For 7 point defects in crystals that contain silicon, the maximum atomic spin moment, change in volume per atom, gap between filled and empty levels and distance to the site's neighbours given here come from HSE06 calculations run in the unnamed plane-wave code.

```
crystal  crystal structure                      defect  max. spin moment of an atom (μB)  change in volume (%)  gap between filled and empty levels (eV)  mean distance to neighbours (Å)
SiO2              P4_12_12                     12.5% C                               1.0                  8.42                                      3.76                            1.809
SrSiO3                C2/c  Sb-doped, cell of 30 atoms                               0.3                  2.48                                      2.12                            1.953
Y2Si2O7             P2_1/m  Ga-doped, cell of 44 atoms                               0.4                  1.72                                      1.57                            1.809
MgSiN2              Pna2_1                    12.5% Sb                               0.2                  3.57                                      1.19                            2.397
Si3N4                 P31c  Mg-doped, cell of 28 atoms                               0.6                  3.39                                      1.13                            1.968
SiS2                 I-42d  Ga-doped, cell of 24 atoms                               0.1                  0.35                                      0.05                            2.280
BaSi2                 Pnma  Ag-doped, cell of 24 atoms                               0.1                 −0.09                                      0.00                            2.688
```

Where the gap between filled and empty levels is larger, the distance to the site's neighbours is mostly smaller. Sb-doped SrSiO3 and Ga-doped Y2Si2O7 go against this tendency: Sb-doped SrSiO3 has the larger gap between filled and empty levels (2.12 eV against 1.57 eV), yet its distance to the site's neighbours is larger (1.953 Å against 1.809 Å). The mean distance to the site's neighbours is 1.857 Å for the 3 crystals that contain oxygen and 2.333 Å for all others.